### Computed gap between filled and empty levels and maximum atomic spin moment, point defects in crystals that contain caesium

The table below lists the gap between filled and empty levels and maximum atomic spin moment of 9 point defects in crystals that contain caesium, which I calculated with r2SCAN in VASP. Before these calculations I had relaxed all crystal structures with PBE.

```
crystal     crystal structure                                      defect  gap between filled and empty levels (eV)  max. spin moment of an atom (μB)
CsSb2S4                   P-1                Cs vacancy, cell of 27 atoms                                       0.6                             0.295
Cs2Na2PBr                P4mm                                      25% Pb                                       0.6                             0.115
CsLiH4SO5                  Cm   H vacancy (site 2 of 3), cell of 23 atoms                                       0.5                             0.234
Cs2Na2TeS                P4mm                  Sb-doped, cell of 24 atoms                                       0.5                             0.289
CsMnI3               P6_3/mmc                Mn vacancy, cell of 29 atoms                                       0.2                             4.443
Cs2O                     R-3m                Cs vacancy, cell of 35 atoms                                       0.0                             0.199
Cs2AgBiCl6              Fm-3m                  Ti-doped, cell of 40 atoms                                       0.0                             0.933
Cs3SbAsI9                P3m1  Cs vacancy (site 2 of 3), cell of 27 atoms                                       0.0                             0.054
Cs2Rb2PCl                R-3m                  Se-doped, cell of 24 atoms                                       0.0                             0.121
```

The maximum atomic spin moment and the gap between filled and empty levels do not appear to be related in any clear way here. I get the largest maximum atomic spin moment for the Mn vacancy in CsMnI3, at 4.443 μB, and the smallest maximum atomic spin moment for the Cs vacancy in Cs3SbAsI9, at 0.054 μB.